Crystals of space group C2/m that contain selenium: Young's modulus and bulk modulus

The table lists the Young's modulus and bulk modulus of 13 crystals of space group C2/m that contain selenium, calculated with PBEsol in the unnamed plane-wave code.

<table>
<tr><th>crystal</th><th>Young's modulus (GPa)</th><th>bulk modulus (GPa)</th></tr>
<tr><td>Bi8TeSe3O8</td><td>96</td><td>85.13</td></tr>
<tr><td>MgVSe2</td><td>107</td><td>76.86</td></tr>
<tr><td>Mg5SeS4</td><td>127</td><td>74.81</td></tr>
<tr><td>InCuSe2</td><td>64</td><td>70.48</td></tr>
<tr><td>Mg6Se5S</td><td>112</td><td>66.61</td></tr>
<tr><td>Mg6TeSe5</td><td>101</td><td>61.35</td></tr>
<tr><td>Ca5SeS4</td><td>99</td><td>59.40</td></tr>
<tr><td>HgSn5Se6</td><td>49</td><td>57.12</td></tr>
<tr><td>Sc2Se3</td><td>71</td><td>56.79</td></tr>
<tr><td>GeSn5Se6</td><td>83</td><td>56.57</td></tr>
<tr><td>HfCu2Se3</td><td>68</td><td>56.21</td></tr>
<tr><td>Y2Si2Se7</td><td>45</td><td>40.04</td></tr>
<tr><td>LiAsSe2</td><td>47</td><td>29.98</td></tr>
</table>

Across the table, bulk modulus and Young's modulus largely rise together. Compare Bi8TeSe3O8 and Mg6Se5S: bulk modulus 85.13 GPa and 66.61 GPa, Young's modulus 96 GPa and 112 GPa. Despite the higher bulk modulus, Bi8TeSe3O8 has the lower Young's modulus.